The table below lists the volume per atom, density of states near the Fermi level and density of 11 crystals of space group P4/mmm, all calculated with r2SCAN in GPAW.

```
crystal	volume per atom (Å³)	DOS within 0.2 eV of the Fermi level (states/eV per atom)	density (g/cm³)
CuIr	13.1	1.46	16.16
CuPt	13.6	0.81	15.81
NbRu	15.8	1.11	10.18
ZnPd	14.0	0.21	10.18
BaPd2Bi2	27.9	0.43	9.14
TiAl2Ru3	13.7	0.64	8.16
PbP	24.9	0.51	7.93
SbO2F	14.4	0.07	4.98
Al2TeS	21.5	0.33	4.13
LiCuH2	8.0	0.12	3.77
RbSr3AsSe2	37.0	0.19	3.72
```

The highest density here belongs to CuIr, at 16.16 g/cm³. The lowest density belongs to RbSr3AsSe2, at 3.72 g/cm³. As a rule, a higher density of states near the Fermi level goes along with a higher density in this table, though it doesn't hold for every pair. PbP and ZnPd go against it. The density of states near the Fermi level of PbP is higher than that of ZnPd (0.51 states/eV per atom and 0.21 states/eV per atom), but the density of PbP is lower: 7.93 g/cm³ compared with 10.18 g/cm³. The same thing happens with RbSr3AsSe2 and SbO2F. The density of states near the Fermi level of RbSr3AsSe2 is higher than that of SbO2F (0.19 states/eV per atom vs. 0.07 states/eV per atom), yet its density is lower (3.72 g/cm³ vs. 4.98 g/cm³). For the 3 crystals that contain copper, the mean density is 11.91 g/cm³. For all the others it is 7.30 g/cm³.